**Crystals that contain aluminium: mean nearest-neighbour distance and density**

This table holds calculated mean nearest-neighbour distance and density for 13 crystals that contain aluminium. The method is PBE, the program VASP 6.6.1. Mean atomic masses are taken from the formulas, not from the calculations.

```
crystal,mean atomic mass (u),mean nearest-neighbour distance (Å),density (g/cm³)
AlPtMo6 (Pm-3),99.7,2.53,10.66
Ti2AlPt2P (R3m),90.6,2.55,8.64
ZnAl2FeNi2 (Pm),48.8,2.47,6.74
AlGaIn2N4 (P222_1),47.8,2.00,5.92
AlIn2N3 (R3),49.8,2.01,5.87
AlNi (Pnma),42.8,2.47,5.77
Y2AlN3 (Immm),41.1,2.24,5.30
AlGa2BSb4 (Pm),83.0,2.50,5.13
ZrAl (WC type),59.1,3.03,4.88
NbAlC2 (P3m1),36.0,2.06,4.76
Al5GaSb6 (P3m1),77.9,2.70,4.28
MgAlIn3CdS8 (R3m),54.6,2.51,4.04
Al3As2P (C222),43.6,2.43,3.21
```

The mean nearest-neighbour distance is largest for ZrAl and smallest for AlGaIn2N4, at 3.03 Å and 2.00 Å. In most cases, the crystals with the larger mean nearest-neighbour distance also have the higher mean atomic mass.

One exception is AlNi. Its mean nearest-neighbour distance is larger than that of AlIn2N3, 2.47 Å against 2.01 Å, but its mean atomic mass is lower, 42.8 u against 49.8 u. Y2AlN3 and AlGaIn2N4 also run against the tendency, since the mean nearest-neighbour distance is larger for Y2AlN3 (2.24 Å against 2.00 Å) but the mean atomic mass of Y2AlN3 (41.1 u) is lower than that of AlGaIn2N4 (47.8 u). The mean nearest-neighbour distance hardly differs between AlNi (2.47 Å) and AlGa2BSb4 (2.50 Å), while the mean atomic mass does (42.8 u against 83.0 u).